**Distance to the site's neighbours and change in volume per atom of point defects in crystals that contain zinc**

Using PBE in VASP, distance to the site's neighbours and change in volume per atom were calculated for 9 point defects in crystals that contain zinc, and the table gives the results.

| crystal | crystal structure | defect | mean distance to neighbours (Å) | change in volume (%) |
|---|---|---|---|---|
| LaZn2AlAs | P4/nmm | 25% Cd | 2.692 | 4.089 |
| Zn2Hg2SeS3 | P3m1 | In-doped, cell of 48 atoms | 2.638 | 1.648 |
| Zn3Cd3Se2S4 | P3m1 | Ag-doped, cell of 36 atoms | 2.570 | 0.633 |
| Cu2ZnSnS4 | I-4 | Cd-doped, cell of 32 atoms | 2.544 | 3.295 |
| ZnGeAs2 | I-42d | 25% Cu | 2.385 | -1.676 |
| MgZnSn2O6 | R3 | In-doped, cell of 40 atoms | 2.207 | 0.150 |
| ZnGeO3 | R-3 | 12.5% B | 2.148 | -0.730 |
| MgZnCdO3 | P-3m1 | 12.5% Ga | 2.099 | -0.494 |
| Zn5CdO6 | Pmm2 | Cu-doped, cell of 24 atoms | 2.000 | -0.401 |

Looking at the change in volume per atom alone, the range runs from -1.676 % for ZnGeAs2 with 25% Cu to 4.089 % for LaZn2AlAs with 25% Cd. A tendency is clear: where the distance to the site's neighbours is larger, the change in volume per atom is mostly larger too.

Compare ZnGeAs2 with 25% Cu with Cu-doped Zn5CdO6: ZnGeAs2 with 25% Cu has the larger distance to the site's neighbours, 2.385 Å against 2.000 Å, and still its change in volume per atom (-1.676 %) is smaller than that of Cu-doped Zn5CdO6 (-0.401 %). For the 4 crystals that contain oxygen, the mean change in volume per atom comes to -0.369 %. The other crystals give a mean of 1.598 %. With a distance to the site's neighbours of 2.570 Å and 2.544 Å, Ag-doped Zn3Cd3Se2S4 and Cd-doped Cu2ZnSnS4 are close, but their change in volume per atom differs clearly, 0.633 % against 3.295 %.